We calculate the minimum direct gaps of 13 crystals of three elements with G0W0@PBE in VASP 6.6.1, and the table below gives the results. We relax the crystal structures with PBEsol before these calculations. The column of mean atomic masses needs no calculation, since the formula fixes it.

```
crystal     structure  mean atomic mass (u)  minimum direct gap (eV)
GaInS2         Pmn2_1                    62                    2.525
LiSbS2           R-3m                    48                    1.431
Cd2SeS          P-4m2                    84                    1.439
ZrSiO4           Cmmm                    31                    3.160
CoAgO2       P6_3/mmc                    50                    0.889
LiBiO3            R3c                    53                    1.760
Sr4Te3S         Pm-3m                    96                    2.844
NaBiF6          Fm-3m                    43                    6.975
MgCN2            R-3m                    16                    6.612
AlInS3            R3c                    48                    2.700
Zr3TiO8         I-42m                    37                    5.212
ZrNF     half-Heusler                    41                    5.018
LiScS2           R-3m                    29                    4.213
```

NaBiF6 has the largest minimum direct gap in the table, 6.975 eV, and CoAgO2 has the smallest minimum direct gap, 0.889 eV. The minimum direct gap tends to fall as the mean atomic mass rises: where the mean atomic mass is higher, the minimum direct gap is mostly smaller. The tendency does not hold for Sr4Te3S and LiSbS2. Although Sr4Te3S has the higher mean atomic mass of the two, 96 u against 48 u, its minimum direct gap of 2.844 eV is larger than the 1.431 eV of LiSbS2.